Table of effective electron mass and mean nearest-neighbour distance for crystals of space group P1

This report covers 10 crystals of space group P1. Their effective electron mass and mean nearest-neighbour distance were obtained from r2SCAN calculations carried out with VASP 6.6.1.

```json
[
  {"crystal": "Mg7Zn2CdSe4S6", "electron mass (mₑ)": 0.23, "mean nearest-neighbour distance (Å)": 2.439},
  {"crystal": "AlGa5Sb2As4", "electron mass (mₑ)": 0.05, "mean nearest-neighbour distance (Å)": 2.485},
  {"crystal": "ZnCd2HgS4", "electron mass (mₑ)": 0.13, "mean nearest-neighbour distance (Å)": 2.440},
  {"crystal": "LuScSiGeO7", "electron mass (mₑ)": 0.51, "mean nearest-neighbour distance (Å)": 1.762},
  {"crystal": "Si2Sn2Se7S", "electron mass (mₑ)": 0.85, "mean nearest-neighbour distance (Å)": 2.290},
  {"crystal": "Mg3Zn2Cd5Se4S6", "electron mass (mₑ)": 0.18, "mean nearest-neighbour distance (Å)": 2.458},
  {"crystal": "Ta2SbAsO8", "electron mass (mₑ)": 1.43, "mean nearest-neighbour distance (Å)": 1.897},
  {"crystal": "Ga3In3As5P", "electron mass (mₑ)": 0.04, "mean nearest-neighbour distance (Å)": 2.480},
  {"crystal": "ZnCd2Hg3Te6", "electron mass (mₑ)": 0.04, "mean nearest-neighbour distance (Å)": 2.761},
  {"crystal": "Cs4Te3Se3", "electron mass (mₑ)": 0.48, "mean nearest-neighbour distance (Å)": 3.039}
]
```

In the mean nearest-neighbour distance column the two ends are Cs4Te3Se3 and LuScSiGeO7: Cs4Te3Se3 has the largest mean nearest-neighbour distance with 3.039 Å, and LuScSiGeO7 the smallest mean nearest-neighbour distance with 1.762 Å. Crystals with a larger mean nearest-neighbour distance tend to have a smaller effective electron mass, though this is not a strict rule. The tendency does not hold for Cs4Te3Se3 and ZnCd2HgS4. The mean nearest-neighbour distance of Cs4Te3Se3 is larger, 3.039 Å compared with 2.440 Å, but its effective electron mass, 0.48 mₑ, is larger than that of ZnCd2HgS4, 0.13 mₑ.

Calculations of this kind do not tell us whether all of these crystals can actually be made. Some of them exist only on paper.